The following 11 crystals that contain niobium were calculated with PBEsol in the unnamed plane-wave code, and the table reports their transverse speed of sound and longitudinal speed of sound.

<table>
<tr><th>crystal</th><th>structure</th><th>transverse speed of sound (km/s)</th><th>longitudinal speed of sound (km/s)</th></tr>
<tr><td>LaNbSe4</td><td>C2/c</td><td>1.9</td><td>3.898</td></tr>
<tr><td>TaNbPd2</td><td>Pmma</td><td>2.1</td><td>4.796</td></tr>
<tr><td>TiNbPtRu</td><td>P4mm</td><td>2.6</td><td>5.349</td></tr>
<tr><td>Nb2W3</td><td>I4/mmm</td><td>2.7</td><td>5.182</td></tr>
<tr><td>Ta5NbC3</td><td>P31m</td><td>3.2</td><td>5.726</td></tr>
<tr><td>Nb2MnGe</td><td>Ama2</td><td>3.3</td><td>6.178</td></tr>
<tr><td>KSrNb2O6</td><td>P4/mmm</td><td>4.5</td><td>7.944</td></tr>
<tr><td>Ti2TaNbN4</td><td>Cmmm</td><td>4.5</td><td>7.998</td></tr>
<tr><td>Nb4MoCN4</td><td>P3m1</td><td>5.0</td><td>8.594</td></tr>
<tr><td>NbSi2</td><td>P6_222</td><td>5.1</td><td>8.212</td></tr>
<tr><td>Ti3NbC4</td><td>Pm-3m</td><td>5.9</td><td>9.754</td></tr>
</table>

Taken as a whole, the entries with a higher transverse speed of sound also show a higher longitudinal speed of sound in most cases. One departure concerns Nb2W3 and TiNbPtRu. The transverse speed of sound is 2.7 km/s for Nb2W3 and 2.6 km/s for TiNbPtRu, while the longitudinal speed of sound is 5.182 km/s and 5.349 km/s respectively, so the longitudinal speed of sound of Nb2W3 is lower despite the higher transverse speed of sound. The transverse speeds of sound range from 1.9 km/s for LaNbSe4 to 5.9 km/s for Ti3NbC4. A mean transverse speed of sound of 4.7 km/s is found for the 3 crystals that contain carbon, against 3.3 km/s for all other entries.